Calculated elastic constant C13, elastic constant C11 and Poisson's ratio for crystals that contain carbon

Using SevenNet 0.13.0 at the SevenNet-l3i5 level, we computed the elastic constant C13, elastic constant C11 and Poisson's ratio of 16 crystals that contain carbon. The table collects these results.

| crystal | structure | C13 (GPa) | C11 (GPa) | Poisson's ratio |
|---|---|---|---|---|
| GeCO4 | I-4 | 47.24 | 113 | 0.2252 |
| TiTaC2 | P4/mmm | 111.05 | 530 | 0.2333 |
| ZrNbC2 | P4/nmm | 95.67 | 450 | 0.2397 |
| SiC | R3m | 86.30 | 386 | 0.2466 |
| Hf3Ti3Si2C4 | P3m1 | 119.86 | 310 | 0.2555 |
| NbSi7C8 | P3m1 | 98.74 | 373 | 0.2848 |
| Hf3Nb3Al2C4 | P3m1 | 116.35 | 304 | 0.2936 |
| HfNbCN | P3m1 | 195.80 | 471 | 0.3032 |
| LiAuB2C2 | P-3m1 | -8.77 | 481 | 0.3096 |
| Si6SnC | P-42m | 74.67 | 130 | 0.3263 |
| HfMoC | P3m1 | 173.82 | 315 | 0.3308 |
| V2C | CdI2 type | 157.06 | 317 | 0.3383 |
| NbWSiC | R3m | 187.24 | 243 | 0.3432 |
| MgTaInC | P-6m2 | 53.94 | 197 | 0.3462 |
| CrWCN | P3m1 | 126.76 | 738 | 0.3540 |
| TmAg2B2C | I4/mmm | 143.61 | 158 | 0.4319 |

Of the crystals in the table, CrWCN has the highest elastic constant C11, 738 GPa, and GeCO4 has the lowest, 113 GPa. Sorting the crystals by Poisson's ratio does not bring any order into the elastic constant C11.